## Crystals that contain zirconium: calculated effective electron mass and band gap

For 9 crystals that contain zirconium, we calculated the effective electron mass and band gap with LDA, using VASP. The results are collected in the table below. The mean atomic mass needs no calculation, since it follows from the chemical formula alone.

```
crystal       structure  mean atomic mass (u)  electron mass (mₑ)  band gap (eV)
Zr3HfTe2S2O4         P1                  69.6                0.89            1.4
ZrTi2Pb3O9         P4mm                  63.5                0.77            1.5
BaCaZr2O6          Amm2                  45.6                0.74            3.3
Ba2ZrSi2O8         P4bm                  42.3                0.51            4.3
KSrZrNbO6         F-43m                  40.7                0.46            2.3
SrZr2PbO6         Fm-3m                  57.3                0.36            3.0
ZrSn2Pb3O9       P4/mmm                  72.9                0.35            2.2
Mg2ZrSnS2O4        I4/m                  38.7                0.28            1.6
ZrSnPb2S2O4        I4/m                  75.2                0.19            1.0
```

Among these crystals, Zr3HfTe2S2O4 has the largest effective electron mass, 0.89 mₑ, and ZrSnPb2S2O4 the smallest, 0.19 mₑ. For these crystals, knowing the band gap says little about the effective electron mass.

The calculations say nothing about whether all of these crystals can be made, and several of them exist so far only on paper.